The table below holds the electronic permittivity and Poisson's ratio for 11 crystals that contain selenium. All values are computed with PBEsol in VASP 6.6.1.

```
crystal             electronic relative permittivity  Poisson's ratio
Ca4Se3O (Pm-3m)                                 5.60            0.223
Mg5Te4Se (I-4)                                  5.47            0.356
Sr2Cu2SeSF2 (P4mm)                              5.83            0.289
ZnGa2Se4 (I-4)                                  8.03            0.245
K4Li4Se3S (I4mm)                                4.03            0.241
CuAg2SeC3S2N3 (Cm)                              4.19            0.389
Al2CdSe4 (I-4)                                  6.48            0.268
CsScSe2 (R-3m)                                  6.96            0.249
Na8Se3S (Pm-3m)                                 3.87            0.250
Mg2Zn2SeS3 (P3m1)                               5.28            0.342
KNaSe (P4/nmm)                                  3.67            0.276
```

Of all the crystals here, ZnGa2Se4 has the highest electronic permittivity (8.03) and KNaSe the lowest electronic permittivity (3.67). Knowing the electronic permittivity of a crystal in this table tells little about its Poisson's ratio. I split the table into the 5 crystals that contain sulfur and the others. The mean electronic permittivity is 4.64 for the first group and 6.04 for the second.